Calculated lattice parameter b, lattice parameter a and density of crystals of space group P2_1/c that contain ruthenium

Calculations with PBE in VASP 6.6.1 were performed for 8 crystals of space group P2_1/c that contain ruthenium, and the resulting lattice parameter b, lattice parameter a and density are collected in the table below.

```
crystal    b (Å)  a (Å)  density (g/cm³)
Al9Ru2     6.518   6.34             4.07
LiLa2RuO6  5.777   5.56             6.34
RuSb4      5.701   5.77             7.57
RuAs4      5.091   5.08             6.89
TaRuO4     4.996   4.99             9.18
NbRuO4     4.982   4.99             6.89
RuP4       4.702   4.71             4.78
RhRuO4     4.521   5.50             6.96
```

The smallest lattice parameter b is obtained for RhRuO4, with 4.521 Å, and the largest for Al9Ru2, with 6.518 Å. For most entries, a larger lattice parameter a is accompanied by a larger lattice parameter b. An exception is found in RhRuO4 and TaRuO4: RhRuO4 has the larger lattice parameter a of the two (5.50 Å against 4.99 Å), yet its lattice parameter b is smaller than that of TaRuO4 (4.521 Å against 4.996 Å). For LiLa2RuO6 and RhRuO4, the lattice parameter a is almost equal (5.56 Å and 5.50 Å), while the lattice parameter b is clearly not (5.777 Å and 4.521 Å). Along RuP4 4.702 Å, RuAs4 5.091 Å, RuSb4 5.701 Å, where only one element moves down its group, each step is accompanied by a rise in the lattice parameter b. PBE usually gives volumes slightly larger than measured, and hence densities slightly too low.